## Notes on point defects in crystals that contain nitrogen: maximum atomic spin moment and gap between filled and empty levels

Each row is one of 14 point defects in crystals that contain nitrogen. The columns hold the maximum atomic spin moment and gap between filled and empty levels. We calculated them in the unnamed code with r2SCAN. Before these calculations, the structures had been relaxed with PBEsol.

```
crystal     crystal structure                                                      defect  max. spin moment of an atom (μB)  gap between filled and empty levels (eV)
Si3Ge3N8                  P-6                                Ge vacancy, cell of 41 atoms                             0.674                                       0.6
SiGeN2O                  P2_1                                  Al-doped, cell of 30 atoms                             0.175                                       0.1
Ga2InN3                    Cm                  Ga vacancy (site 1 of 4), cell of 23 atoms                             0.591                                       0.2
Al2GaN3                Cmc2_1                  Al vacancy (site 1 of 2), cell of 47 atoms                             0.494                                       0.6
Y6AlInN8                 C2/m                                                     12.5% C                             0.508                                       0.0
ZnSiN2                    R3m  Zn-on-N antisite (next to 3 Si and 1 Zn), cell of 28 atoms                             0.074                                       0.0
AlN                  wurtzite                                                     6.25% C                             0.366                                       0.9
SiGe5N8                    Cc                  Ge vacancy (site 3 of 5), cell of 27 atoms                             0.671                                       0.3
SiGeSnN4                   Pm                                                     6.25% C                             0.458                                       1.4
Si2GeN4                    Pm                  Ge vacancy (site 1 of 2), cell of 41 atoms                             0.792                                       0.0
InBiC3N6                  R3c                                  Sn-doped, cell of 44 atoms                             0.175                                       0.3
ScAl3Ga2N6                 Cm                  Ga vacancy (site 1 of 2), cell of 35 atoms                             0.518                                       0.4
Al3Ga2InN6                 Cm                                  Eu-doped, cell of 48 atoms                             5.902                                       0.7
Si3N4                   I-43d                            N interstitial, cell of 29 atoms                             0.249                                       0.7
```

There is no clear link between the gap between filled and empty levels and the maximum atomic spin moment here.